# Crystals that contain lead: shear modulus and mean nearest-neighbour distance

The table lists the shear modulus and mean nearest-neighbour distance of 7 crystals that contain lead, calculated with r2SCAN in VASP.

| crystal | structure | shear modulus (GPa) | mean nearest-neighbour distance (Å) |
|---|---|---|---|
| MgSnPbTe3 | P3m1 | 24.2 | 3.10 |
| CaGe2PbO6 | Fm-3m | 128.5 | 2.06 |
| SrGe2PbO6 | Fm-3m | 127.7 | 2.07 |
| Li3Pb | Fm-3m | 18.1 | 2.90 |
| AgPb | CsCl type | 6.2 | 3.13 |
| BeAg2PbS4 | I-42m | 18.5 | 2.28 |
| BaGe2PbO6 | Fm-3m | 119.5 | 2.10 |

The highest shear modulus belongs to CaGe2PbO6 (128.5 GPa), the lowest shear modulus to AgPb (6.2 GPa). Crystals with a larger mean nearest-neighbour distance mostly have a lower shear modulus. MgSnPbTe3 and Li3Pb run against this tendency. MgSnPbTe3 has the larger mean nearest-neighbour distance, 3.10 Å against 2.90 Å, but its shear modulus, 24.2 GPa, is higher than the 18.1 GPa of Li3Pb. The values CaGe2PbO6 128.5 GPa, SrGe2PbO6 127.7 GPa, BaGe2PbO6 119.5 GPa show the shear modulus falling at every step down the group.